### Distance to the site's neighbours and change in volume per atom of point defects in crystals that contain oxygen

We tabulate the distance to the site's neighbours and change in volume per atom for 8 point defects in crystals that contain oxygen. Every entry was calculated. The method is PBE, and the program is GPAW 26.7.0.

```
crystal      crystal structure                                              defect  mean distance to neighbours (Å)  change in volume (%)
BaSnO3        cubic perovskite                                               25% K                           2.9914                 −0.39
NaTi2O3                  P-3m1                                             16.7% F                           2.4017                  3.84
TiSi2GeN4O2                 P1                                              25% Cl                           2.3224                  7.36
HfO2                    rutile                                             12.5% F                           2.3034                  2.33
RbScO2                P6_3/mmc  12.5% Ca, −4.5% biaxial strain in the (0001) plane                           2.2594                  0.73
Zr3N2O3                 Cmc2_1                                               25% C                           2.2189                  1.28
Ta2O5                     Pmmn                                               10% F                           1.9673                  0.76
SrMoO4                  I4_1/a                           W-doped, cell of 24 atoms                           1.7949                  0.15
```

There is no clear trend of the distance to the site's neighbours with the change in volume per atom in this table. The change in volume per atom ranges from −0.39 % to 7.36 %. The low end is BaSnO3 with 25% K. The high end is TiSi2GeN4O2 with 25% Cl.